## Comparison of elemental crystals by mean nearest-neighbour distance, shear modulus and Poisson's ratio

Here you will find 11 elemental crystals with their mean nearest-neighbour distance, shear modulus and Poisson's ratio, each value calculated using PET-MAD-S 1.6 as implemented in UPET.

```
crystal  structure  mean nearest-neighbour distance (Å)  shear modulus (GPa)  Poisson's ratio
In          P6/mmm                               3.0230                    6             0.42
Lu             hcp                               3.4009                   20             0.29
Te          P3_121                               2.8307                    8             0.30
Al             fcc                               2.8243                   31             0.33
Ca             bcc                               3.8165                    8             0.31
Li             fcc                               3.0955                    8             0.25
W              bcc                               2.7458                  126             0.27
Cr             bcc                               2.4588                  123             0.19
Pd             fcc                               2.7615                   39             0.40
S            Pm-3m                               2.5695                   13             0.42
Ge           Pm-3m                               2.6746                   38             0.28
```

The mean nearest-neighbour distance spans a range from 2.4588 Å for Cr up to 3.8165 Å for Ca, which mark the smallest and largest values in the set. Looking down the table, you will see that a lower shear modulus mostly comes with a larger mean nearest-neighbour distance, although not in every case.

A case that breaks the pattern is Lu. Its mean nearest-neighbour distance of 3.4009 Å is larger than the 2.8307 Å of Te, and yet its shear modulus, at 20 GPa, is higher than the 8 GPa of Te. The mean nearest-neighbour distance barely separates W from Pd, 2.7458 Å against 2.7615 Å, while the shear modulus does: 126 GPa for W and 39 GPa for Pd.